### Values of elastic constant C33, elastic constant C11 and isotopically pure lattice thermal conductivity at 300 K calculated for crystals of space group I-4m2

Listed below are the elastic constant C33, elastic constant C11 and isotopically pure lattice thermal conductivity at 300 K of 14 crystals of space group I-4m2, as calculated with PET-OMAD-S using UPET.

```
crystal,C33 (GPa),C11 (GPa),"lattice thermal conductivity at 300 K, single isotopes (W/(m K))"
KLiZnTe2,35.9,54,1.13
In2CuAsTe2,66.4,82,7.73
Al2InSb3,68.1,87,12.85
AlGa4Sb5,71.8,89,23.15
Al2GaSb3,73.4,91,32.48
AlIn2SbP2,84.0,96,10.26
AlIn2As3,79.9,101,12.56
Zn2CdS3,94.5,113,14.96
Al2InSbP2,92.5,114,23.34
AlGa2As3,97.2,121,26.90
AlGa2SbP2,99.3,121,18.15
Al2GaAs2P,103.5,130,26.50
Si4GeSn,108.8,132,29.75
AlGa2P3,119.5,148,43.89
```

The highest isotopically pure lattice thermal conductivity at 300 K in the table is found for AlGa2P3, at 43.89 W/(m K), and the lowest for KLiZnTe2, at 1.13 W/(m K). In general, a higher elastic constant C11 is accompanied by a higher isotopically pure lattice thermal conductivity at 300 K. An exception to this trend is AlGa2SbP2: its elastic constant C11 is higher than that of Al2GaSb3 (121 GPa vs 91 GPa), yet its isotopically pure lattice thermal conductivity at 300 K is lower (18.15 W/(m K) vs 32.48 W/(m K)).